The following table gathers 10 crystals of three elements, together with their shear modulus, minimum optical phonon frequency, volume per atom and elastic constant C12 as calculated at the PET-MAD-S 1.6 level in UPET.

```
crystal,shear modulus (GPa),min. optical phonon at Γ (cm⁻¹),volume per atom (Å³),C12 (GPa)
AgRu2W (Heusler),91.9,90.4,14.7,265.02
VSiGe (I4mm),127.9,234.0,13.3,119.51
Al3Ga3Cu2 (P-4m2),20.2,17.7,14.8,60.44
Al4SiC2 (R3m),34.7,105.9,13.7,58.04
Al2SbP (P3m1),33.5,77.5,24.8,42.80
Sc5GeTe4 (I4/m),34.6,61.0,24.7,37.63
Al2GaSb3 (P3m1),26.6,43.1,29.3,32.62
InCuSe2 (P-4m2),21.2,53.6,24.6,30.88
W3MoSe12 (P4/mmm),23.9,-69.5,29.3,29.50
AlGa4Bi5 (I-4),23.7,49.3,32.2,25.53
```

There is a general tendency in the table for the minimum optical phonon frequency to increase as the shear modulus increases. Contrary to this tendency, Al2GaSb3 has a higher shear modulus than InCuSe2 (26.6 GPa against 21.2 GPa), while its minimum optical phonon frequency is lower (43.1 cm⁻¹ against 53.6 cm⁻¹). The phonon table follows the common convention of printing imaginary frequencies as negative numbers. A structure with one or more of them is not stable in the form that was calculated.